Comparing band gaps among crystals of space group P1

Here we look at 11 crystals of space group P1. Their band gaps, as listed below, are results of calculations with PBE, performed in CP2K. The geometry of each crystal was fixed in advance by a relaxation with PBEsol. Only the mean atomic mass is not a calculated quantity here, as it follows from the formula.

| crystal | band gap (eV) | mean atomic mass (u) |
|---|---|---|
| Te5Se7 | 0.0 | 99 |
| AuPtGe2Sn6 | 0.0 | 125 |
| TaNbN | 0.0 | 96 |
| Al3PdPt3Ge | 0.0 | 106 |
| AlGaIn4As4P2 | 0.4 | 76 |
| Si10Ge5Sn | 0.5 | 48 |
| ScGa4In3N8 | 1.1 | 49 |
| Mg4SiGeSn2N8 | 2.1 | 34 |
| Mg4Si2GeSnN8 | 3.0 | 29 |
| Sc2Al4GaInO12 | 3.6 | 29 |
| ZrHf3O8 | 4.0 | 63 |

In most cases, a crystal whose band gap is larger has a mean atomic mass that is lower. The tendency does not hold for every pair. Compare ZrHf3O8 and Mg4SiGeSn2N8: ZrHf3O8 has the larger band gap (4.0 eV against 2.1 eV), while its mean atomic mass is higher (63 u against 34 u).